Computed maximum gap near the Fermi level and maximum atomic spin moment for point defects in crystals that contain potassium

The table below gives calculated values of the maximum gap near the Fermi level and maximum atomic spin moment for 13 point defects in crystals that contain potassium. All calculations used PBEsol as implemented in GPAW 26.7.0.

```
crystal    crystal structure                                                               defect  max. gap near the Fermi level (eV)  max. spin moment of an atom (μB)
K4SnTe4                P-43m                                                             12.5% As                               0.422                             0.274
K2GeAs2                 Ibam                                         As vacancy, cell of 29 atoms                               0.458                             0.071
K4ZnP2                  R-3m                                           Si-doped, cell of 28 atoms                               0.525                             0.165
K3SbSe4                  R3c                                           Cl-doped, cell of 32 atoms                               0.805                             0.128
K2Se                  I4/mmm  Bi-doped, +1.5% biaxial strain in the (001) plane, cell of 24 atoms                               1.025                             0.242
K2PtCl6                Fm-3m                                         Pt vacancy, cell of 35 atoms                               1.421                             0.251
K2Na3F5                 R-3m                                     H interstitial, cell of 31 atoms                               2.370                             0.240
K3NaCr2O8              P-3m1                                                             4.17% Br                               2.629                             0.789
KI                      Immm                     25% Te, −2.25% biaxial strain in the (110) plane                               3.048                             0.340
RbKAl2F8                Cmmm                                           Ge-doped, cell of 24 atoms                               3.667                             0.311
K2WO4                   C2/m                                            V-doped, cell of 28 atoms                               3.934                             0.192
CsKAs2F12                P-1                                                             16.7% Si                               5.223                             0.133
K2GeF6                 P-3m1                                           Al-doped, cell of 54 atoms                               5.962                             0.114
```

The maximum atomic spin moment ranges from 0.071 μB for the As vacancy in K2GeAs2 to 0.789 μB for K3NaCr2O8 with 4.17% Br. For these crystals, knowing the maximum atomic spin moment gives little indication of the maximum gap near the Fermi level.